Listed here are 10 films that contain chlorine together with their mean nearest-neighbour distance and surface energy, each value having been calculated at the MACE-MPA-0 level in MACE 0.3.16.

\begin{tabular}{lrrrr}
\hline
crystal & crystal structure & film & mean nearest-neighbour distance (Å) & surface energy (J/m²) \\
\hline
Ca2CuCl2O2(100) & I4/mmm & 5.7 Å & 2.326 & 0.9 \\
YClO(100) & P4/nmm & 5.8 Å & 2.351 & 0.8 \\
Na3ScCl6(010) & P2\_1/c & 3.6 Å & 2.508 & 0.3 \\
Ti2NCl(10-10) & P-3m1 & 5.3 Å & 2.222 & 0.3 \\
Na2MnCl4(010) & Pbam & 18.1 Å & 2.600 & 0.2 \\
BiSeCl(010) & Pnma & 4.2 Å & 2.622 & 0.2 \\
AgCl(001) & rock salt & 16.8 Å & 2.791 & 0.1 \\
Cs2GaAgCl6(11-20) & P-3m1 & 7.4 Å & 2.630 & 0.1 \\
Cs2WCl6(111) & Fm-3m & 6.1 Å & 2.678 & 0.1 \\
Cs2PbCl6(110) & Fm-3m & 15.3 Å & 2.840 & 0.1 \\
\hline
\end{tabular}

Of all the entries, Cs2PbCl6(110) shows the largest mean nearest-neighbour distance (2.840 Å) and Ti2NCl(10-10) the smallest (2.222 Å). As a rule, those crystals whose mean nearest-neighbour distance is larger have a surface energy that is lower. Not every crystal fits. YClO(100) has a larger mean nearest-neighbour distance than Ti2NCl(10-10) (2.351 Å against 2.222 Å), but a higher surface energy (0.8 J/m² against 0.3 J/m²).